## Calculated outward shift of the neighbours, maximum shift of a host atom and defect formation energy of point defects in crystals that contain sulfur

Here we collect 19 point defects in crystals that contain sulfur together with their outward shift of the neighbours, maximum shift of a host atom and defect formation energy. Every value was calculated with PBE+D3(BJ), using GPAW.

| crystal | crystal structure | defect | mean outward shift of neighbours (Å) | max. shift of a host atom (Å) | defect formation energy (eV) |
|---|---|---|---|---|---|
| Ta2ReWS8 | Pmm2 | Ta vacancy (site 2 of 2), cell of 23 atoms | -0.05 | 0.08 | 7.3 |
| GaInSeS | P3m1 | Se vacancy (next to 3 Ga), cell of 31 atoms | -0.13 | 0.37 | 2.9 |
| Pd3P2S8 | P-3m1 | S-on-Pd antisite, cell of 26 atoms | 0.05 | 0.09 | 1.6 |
| Zr2WMoS8 | P3m1 | S vacancy (site 6 of 8), cell of 35 atoms | 0.10 | 0.26 | 2.7 |
| GaS | R-3m | S vacancy, cell of 27 atoms | -0.26 | 0.29 | 3.1 |
| Mo2Se3S | P3m1 | S-on-Mo antisite (next to 3 S and 3 Se), cell of 24 atoms | 0.09 | 0.13 | 5.6 |
| TaW3SeS7 | P3m1 | S-on-W antisite (site 1 of 3), cell of 36 atoms | 0.06 | 0.10 | 5.4 |
| Ga2In2Se3S | P3m1 | Ga vacancy (site 2 of 2), cell of 31 atoms | -0.57 | 1.16 | 2.4 |
| NbW3Se3S5 | Cm | Se-on-S antisite (site 2 of 5), cell of 24 atoms | 0.03 | 0.05 | 0.6 |
| NbW3Se4S4 | Pm | Se vacancy (site 1 of 4), cell of 23 atoms | -0.07 | 0.10 | 3.2 |
| Ga4TeSeS2 | P3m1 | Se vacancy, cell of 31 atoms | -0.19 | 0.20 | 2.9 |
| Nb2TeSeS2 | P3m1 | Se vacancy, cell of 23 atoms | 0.19 | 0.26 | 2.6 |
| NbS2Cl2 | C2/m | S vacancy (site 1 of 2), cell of 29 atoms | -1.09 | 1.09 | 0.8 |
| Ga3In5Se5S3 | Cm | Se-on-In antisite (site 5 of 5), cell of 32 atoms | 0.14 | 1.19 | 2.1 |
| P4Se3S3 | Cm | S vacancy (2-fold site), cell of 29 atoms | -0.07 | 0.19 | 1.8 |
| W3MoSe3S5 | Cm | S vacancy (site 5 of 5), cell of 23 atoms | -0.04 | 0.05 | 3.6 |
| VMoSe2S2 | P3m1 | Se vacancy (next to 3 V), cell of 23 atoms | 0.18 | 0.53 | 1.8 |
| Ga4Se3S | P3m1 | Se-on-S antisite (site 1 of 2), cell of 48 atoms | 0.06 | 0.06 | 0.3 |
| NbW2MoS8 | P3m1 | S vacancy (site 3 of 8), cell of 35 atoms | 0.06 | 0.08 | 2.9 |

The outward shift of the neighbours is largest for the Se vacancy in Nb2TeSeS2, at 0.19 Å, and smallest for the S vacancy in NbS2Cl2, at -1.09 Å. For these crystals, the maximum shift of a host atom does not rise or fall in any regular way with the outward shift of the neighbours.